The table lists the effective electron mass, mean nearest-neighbour distance and band gap of 7 single layers that contain sulfur. All values were calculated with r2SCAN in the unnamed code.

```
crystal,electron mass (mₑ),mean nearest-neighbour distance (Å),band gap (eV)
ZrS3,0.56,2.339,1.55
TiS3,0.63,2.245,0.53
PtSnSe2S2,0.50,2.478,0.98
SiSn3Se4S4,0.30,2.500,1.01
Zr3TiS8,0.55,2.500,1.06
Ga6Se5S,0.20,2.425,2.51
ZrTiS6,0.68,2.293,0.88
```

Crystals with a larger mean nearest-neighbour distance mostly have a smaller effective electron mass. Zr3TiS8 and Ga6Se5S go against this trend. Zr3TiS8 has the larger mean nearest-neighbour distance of the two, 2.500 Å against 2.425 Å. Yet its effective electron mass is larger: 0.55 mₑ against 0.20 mₑ.